For 13 point defects in crystals that contain antimony, we calculated the distance to the site's neighbours and change in volume per atom with PBEsol, using VASP. The results are collected in the table that follows.

| crystal | crystal structure | defect | mean distance to neighbours (Å) | change in volume (%) |
|---|---|---|---|---|
| Na2Ti2Sb2O | I4/mmm | 25% Mg | 2.945 | -3.16 |
| In2SbAs | P3m1 | 5.56% Zn | 2.551 | -1.57 |
| AlGa3SbP3 | P3m1 | Mg-doped, cell of 32 atoms | 2.525 | 0.57 |
| CoSb3 | Im-3 | Pd-doped, cell of 32 atoms | 2.624 | 2.11 |
| Mg3Sb2 | P-3m1 | Ge-doped, cell of 30 atoms | 2.752 | -1.37 |
| Al3InSb3As | R3m | 16.7% Se | 2.681 | -0.57 |
| Ga2SbP | R3m | Hg-doped, cell of 32 atoms | 2.646 | 0.77 |
| Lu4Sb3P | Pm-3m | Ca-doped, cell of 32 atoms | 2.989 | 0.89 |
| Ga2In3Sb5 | Cm | Si-doped, cell of 30 atoms | 2.641 | 0.37 |
| LiZnSb | P6_3mc | 12.5% S | 2.869 | -1.89 |
| LaFe4Sb12 | Im-3 | 12.5% Co | 2.526 | -0.18 |
| GaIn3Sb4 | P-43m | Sn-doped, cell of 32 atoms | 2.874 | 2.03 |
| InSb | I-4m2 | 25% Pb, +1.5% biaxial strain in the (001) plane | 2.975 | 3.69 |

In this table, the distance to the site's neighbours and the change in volume per atom show no clear relation to each other. The largest distance to the site's neighbours belongs to Ca-doped Lu4Sb3P (2.989 Å), while Mg-doped AlGa3SbP3 has the smallest (2.525 Å). Ca-doped Lu4Sb3P and InSb with 25% Pb are a near match in distance to the site's neighbours (2.989 Å and 2.975 Å) but not in change in volume per atom, which is 0.89 % for Ca-doped Lu4Sb3P and 3.69 % for InSb with 25% Pb.